### Calculated substitution energy and distance to the site's neighbours of point defects in crystals that contain tellurium

PBE+D3(BJ) calculations in VASP give the substitution energy and distance to the site's neighbours of the 12 point defects in crystals that contain tellurium listed here.

```
crystal    crystal structure                                                                defect  substitution energy (eV)  mean distance to neighbours (Å)
Bi2TeSe2                R-3m                                             I-doped, cell of 35 atoms                     -0.24                            3.362
BiSbTe2S                 R3m                                            Se-doped, cell of 35 atoms                      0.17                            3.005
ZrTe2              CdI2 type  I-doped, −0.75% biaxial strain in the (0001) plane, cell of 27 atoms                     -0.46                            2.943
Te                    P3_221                                            Sb-doped, cell of 27 atoms                     -0.04                            2.928
NbWTe2Se2               P3m1                                            Bi-doped, cell of 24 atoms                      3.33                            2.914
Mo2TeSeS2               P3m1                                            Sb-doped, cell of 24 atoms                      1.61                            2.793
ScVTe2Se2              P-6m2                                            Sb-doped, cell of 24 atoms                      1.43                            2.733
Al4TeSe2S               P3m1                                            Cl-doped, cell of 32 atoms                      0.54                            2.621
In4Te2SeS               P3m1                                             P-doped, cell of 32 atoms                      1.55                            2.551
Pt2TeSe2S               P3m1                                            As-doped, cell of 24 atoms                      0.10                            2.536
PdPtTe2S2                 Pm                                            Cl-doped, cell of 24 atoms                      0.10                            2.532
WMo3TeS7                P3m1                                             V-doped, cell of 36 atoms                      0.04                            2.495
```

I-doped Bi2TeSe2 has the largest distance to the site's neighbours, 3.362 Å, and V-doped WMo3TeS7 the smallest, 2.495 Å. Here the substitution energy says little about the distance to the site's neighbours. The mean distance to the site's neighbours is 2.648 Å among the 7 crystals that contain sulfur and 2.976 Å among the rest.

The defects are neutral, and their energies refer to atoms exchanged with the pure elements.